The heat capacity at 300 K, elastic constant C33 and basal-plane thermal expansion coefficient at 300 K of crystals of two elements from calculation

The heat capacity at 300 K, elastic constant C33 and basal-plane thermal expansion coefficient at 300 K reported here for 8 crystals of two elements are calculated values. I obtained them with r2SCAN, as implemented in VASP, and list them in the table.

| crystal | isobaric heat capacity at 300 K (J/(K·mol of atoms)) | C33 (GPa) | basal-plane thermal expansion coefficient at 300 K (×10⁻⁶/K) |
|---|---|---|---|
| CrSi2 (P6_222) | 20.27 | 458 | 7.8 |
| MoSi2 (P6_222) | 21.27 | 447 | 7.7 |
| InP (wurtzite) | 22.63 | 136 | 4.6 |
| HgS (P3_221) | 23.66 | 42 | 22.8 |
| InAs (wurtzite) | 23.83 | 115 | 5.1 |
| GaSb (wurtzite) | 23.86 | 124 | 6.3 |
| HgSe (P3_221) | 24.64 | 39 | 24.3 |
| HgTe (P3_221) | 25.12 | 36 | 30.2 |

On the whole, the elastic constant C33 falls as the heat capacity at 300 K rises: where the heat capacity at 300 K is higher, the elastic constant C33 is mostly lower. The trend breaks down for GaSb relative to HgS. Its heat capacity at 300 K is higher, at 23.86 J/(K·mol of atoms) against 23.66 J/(K·mol of atoms), but its elastic constant C33 is higher, at 124 GPa against 42 GPa. The mean elastic constant C33 is 39 GPa among the 3 crystals that contain mercury and 256 GPa among those that do not.